**Crystals of four elements: net spin moments per atom**

Calculated with AM05 in VASP, the net spin moments per atom of 9 crystals of four elements are collected in the table below. Structures used here come from an earlier relaxation with PBE. The column of mean atomic mass needs no calculation, since it follows from the formula.

| crystal | structure | net moment per atom (μB) | mean atomic mass (u) |
|---|---|---|---|
| TaReSb2O8 | I-4 | 0.000 | 61.6 |
| ZrHfCrN3 | P3m1 | 0.000 | 60.6 |
| YTiAl2O6 | Imm2 | 0.100 | 28.7 |
| TiCr2Mo3N6 | P-31m | 0.132 | 43.6 |
| KTi2TaO6 | P4mm | 0.137 | 41.2 |
| La2TiFeO6 | P4/mmm | 0.328 | 47.8 |
| AlFeBi2O6 | R3 | 0.500 | 59.7 |
| Mn2CdSnO6 | R3 | 0.800 | 43.7 |
| Mn3Cu2AuSn2 | Pm | 1.175 | 90.8 |

In this table, the net spin moment per atom and the mean atomic mass show no clear relation.